### Overview of the Fermi velocities of crystals that contain niobium

The table below lists the Fermi velocities of 11 crystals that contain niobium, which I calculated with PBE in FLEUR. The column with the mean atomic mass is determined by the formula of each crystal rather than by the calculations.

```json
[
  {"crystal": "NbVP2", "structure": "Imm2", "mean atomic mass (u)": 51.4, "mean Fermi velocity (×10⁵ m/s)": 2.472},
  {"crystal": "NbGe2", "structure": "I4/mmm", "mean atomic mass (u)": 79.4, "mean Fermi velocity (×10⁵ m/s)": 7.102},
  {"crystal": "NbVC2", "structure": "P-6m2", "mean atomic mass (u)": 42.0, "mean Fermi velocity (×10⁵ m/s)": 4.319},
  {"crystal": "TiNb", "structure": "Cmmm", "mean atomic mass (u)": 70.4, "mean Fermi velocity (×10⁵ m/s)": 3.575},
  {"crystal": "NbP", "structure": "WC type", "mean atomic mass (u)": 61.9, "mean Fermi velocity (×10⁵ m/s)": 3.205},
  {"crystal": "TaNbN2", "structure": "P-6m2", "mean atomic mass (u)": 75.5, "mean Fermi velocity (×10⁵ m/s)": 4.309},
  {"crystal": "NbVN2", "structure": "P3m1", "mean atomic mass (u)": 43.0, "mean Fermi velocity (×10⁵ m/s)": 2.619},
  {"crystal": "Ta3Nb", "structure": "Cmmm", "mean atomic mass (u)": 158.9, "mean Fermi velocity (×10⁵ m/s)": 4.458},
  {"crystal": "HfNbN2", "structure": "R-3m", "mean atomic mass (u)": 74.9, "mean Fermi velocity (×10⁵ m/s)": 8.204},
  {"crystal": "NbV", "structure": "Cmmm", "mean atomic mass (u)": 71.9, "mean Fermi velocity (×10⁵ m/s)": 3.993},
  {"crystal": "NbMo", "structure": "Cmmm", "mean atomic mass (u)": 94.4, "mean Fermi velocity (×10⁵ m/s)": 7.458}
]
```

In this set, the Fermi velocity is highest for HfNbN2 and lowest for NbVP2. There is a general tendency for the mean atomic mass to be higher when the Fermi velocity is higher. For NbVC2 and TiNb, the trend is reversed: NbVC2 has the higher Fermi velocity of the two (4.319 ×10⁵ m/s and 3.575 ×10⁵ m/s), but the mean atomic mass of NbVC2 (42.0 u) is lower than that of TiNb (70.4 u). Another exception concerns HfNbN2 and Ta3Nb. Although the Fermi velocity of HfNbN2 is higher (8.204 ×10⁵ m/s compared with 4.458 ×10⁵ m/s), its mean atomic mass (74.9 u) is lower than that of Ta3Nb (158.9 u). Separating the 4 crystals that contain vanadium from the rest gives mean Fermi velocities of 3.351 ×10⁵ m/s and 5.473 ×10⁵ m/s, respectively.